What follows is a table of 8 crystals that contain tellurium with their mean nearest-neighbour distance, bulk modulus, maximum zone-centre phonon frequency without LO shift and band gap. None of the values is measured. All were calculated at the SG4 level using VASP 6.6.1.

```
crystal             mean nearest-neighbour distance (Å)  bulk modulus (GPa)  max. phonon at Γ, no LO shift (cm⁻¹)  band gap (eV)
Hg3PbTe4 (P-43m)                                 2.8740                  36                                   121            0.0
GaAgHg2Te4 (I-42m)                               2.6966                  45                                   195            0.0
GaHgSbTe (R3m)                                   2.6733                  46                                   209            0.0
AlAgTe2 (P-4m2)                                  2.6669                  50                                   340            0.6
InCdAsTe (R3m)                                   2.6661                  47                                   204            0.0
Zn2GaAgTe4 (I-42m)                               2.6403                  50                                   207            0.8
AlCuTe2 (Pmn2_1)                                 2.5428                  56                                   347            0.2
Ga3CuP2Te2 (P-4m2)                               2.4289                  70                                   341            0.3
```

- The mean band gap is 0.0 eV for the 3 crystals that contain mercury and 0.4 eV for all the others.
- The band gap and the bulk modulus tend to move together. A larger band gap usually comes with a higher bulk modulus, but not in every case.
- One exception is Zn2GaAgTe4 compared with Ga3CuP2Te2. Although the band gap of Zn2GaAgTe4 is larger, at 0.8 eV against 0.3 eV, its bulk modulus of 50 GPa is lower than the 70 GPa of Ga3CuP2Te2.